## Mean nearest-neighbour distance and formation energy across crystals that contain nickel

For 10 crystals that contain nickel, mean nearest-neighbour distance and formation energy were calculated with PBEsol using VASP 6.6.1. The results are tabulated below. Unlike the other columns, the mean atomic mass comes from the formula alone.

| crystal | mean atomic mass (u) | mean nearest-neighbour distance (Å) | formation energy (eV/atom) |
|---|---|---|---|
| ScNiP (half-Heusler) | 44.87 | 2.4322 | -1.112 |
| Al4NiPtIrRu (Pmmm) | 81.87 | 2.5351 | -0.843 |
| Ni7IrSi8 (Cm) | 51.73 | 2.2835 | -0.615 |
| Ni2IrSi6 (Immm) | 53.12 | 2.3419 | -0.522 |
| NiPdGe2 (P2_1/m) | 77.59 | 2.3873 | -0.425 |
| Ni4Pt3SiGe3 (P3m1) | 96.91 | 2.4169 | -0.353 |
| In2NiCu (P2/m) | 87.97 | 2.6007 | -0.142 |
| Fe4Ni5Pt (P2/m) | 71.19 | 2.4616 | -0.054 |
| NiIrRuGe (P4mm) | 106.15 | 2.5504 | 0.025 |
| InCoNi2Bi (P3m1) | 100.02 | 2.4672 | 0.142 |

The formation energy ranges from -1.112 eV/atom for ScNiP to 0.142 eV/atom for InCoNi2Bi. The mean atomic mass and the formation energy largely follow each other: a higher mean atomic mass usually comes with a higher formation energy. The trend does not hold for Al4NiPtIrRu and Ni2IrSi6. With 81.87 u against 53.12 u, the mean atomic mass of Al4NiPtIrRu is higher, while its formation energy, -0.843 eV/atom against -0.522 eV/atom, is lower. The tendency also fails for Ni4Pt3SiGe3 and Fe4Ni5Pt. With mean atomic mass values of 96.91 u and 71.19 u, Ni4Pt3SiGe3 has the higher mean atomic mass, yet its formation energy, -0.353 eV/atom, is lower than that of Fe4Ni5Pt, -0.054 eV/atom.